## Point defects in crystals that contain thallium compared by gap between filled and empty levels and defect formation energy

Each row gives the calculated gap between filled and empty levels and defect formation energy of one of 10 point defects in crystals that contain thallium (r2SCAN, VASP).

```
crystal     crystal structure                               defect  gap between filled and empty levels (eV)  defect formation energy (eV)
Tl3SbS3                   R3m         Sb vacancy, cell of 27 atoms                                      0.00                          3.55
CsKTl2O2                  P-1    Cs interstitial, cell of 37 atoms                                      0.00                          1.68
YTlS2                    R-3m    Cu interstitial, cell of 29 atoms                                      0.00                          1.98
NaTlO2                   R-3m    Cu interstitial, cell of 29 atoms                                      0.00                          2.27
LaTlSe2                  R-3m         La vacancy, cell of 27 atoms                                      0.00                          8.62
Tl2HgSiTe4              I-42m     H interstitial, cell of 33 atoms                                      0.05                          0.87
Tl3AsSe3                  R3m  As-on-Se antisite, cell of 28 atoms                                      0.06                          1.68
Ba2TlPCl2               P-6m2   Cl-on-P antisite, cell of 24 atoms                                      0.32                         -3.16
InTlTe2                I4/mcm    Te interstitial, cell of 33 atoms                                      0.58                          1.73
LuTlSe2                  R-3m     O interstitial, cell of 29 atoms                                      0.65                         -1.08
```

Crystals with a higher defect formation energy mostly have a smaller gap between filled and empty levels. The trend fails for the Te interstitial in InTlTe2 against the H interstitial in Tl2HgSiTe4. With the higher defect formation energy (1.73 eV against 0.87 eV), the Te interstitial in InTlTe2 has the larger gap between filled and empty levels (0.58 eV against 0.05 eV).

All defects are neutral. Energies refer to exchange of atoms with the pure elements.